**Calculated mean nearest-neighbour distance, elastic constant C12 and elastic constant C11 of crystals of four elements**

The table lists the mean nearest-neighbour distance, elastic constant C12 and elastic constant C11 of 9 crystals of four elements, which we calculate with MACE-MPA-0 in MACE.

| crystal | structure | mean nearest-neighbour distance (Å) | C12 (GPa) | C11 (GPa) |
|---|---|---|---|---|
| HfNbMo2N4 | P4/mmm | 2.1486 | 337.35 | 429.67 |
| Nb2VCN2 | I4mm | 2.1131 | 257.81 | 443.07 |
| Zn3TeSeS | P3m1 | 2.4553 | 34.59 | 85.44 |
| MgMnSeS | R3m | 2.6557 | 49.66 | 117.40 |
| Ba4Hf5PbO15 | P4/mmm | 2.2678 | 93.72 | 304.73 |
| Ba2NbAsO6 | P4/mmm | 2.2008 | 72.10 | 229.12 |
| Mg4TeSe2S | P3m1 | 2.5931 | 38.25 | 69.19 |
| ZrNbPb2O6 | P4mm | 2.1263 | 74.82 | 197.68 |
| PaBa2NdO6 | Fm-3m | 2.3993 | 64.05 | 213.91 |

The mean nearest-neighbour distance is largest for MgMnSeS, at 2.6557 Å, and smallest for Nb2VCN2, at 2.1131 Å. In most cases, a higher elastic constant C12 goes with a smaller mean nearest-neighbour distance. MgMnSeS and Zn3TeSeS go against this tendency. The elastic constant C12 of MgMnSeS is higher (49.66 GPa against 34.59 GPa), yet its mean nearest-neighbour distance is larger (2.6557 Å against 2.4553 Å).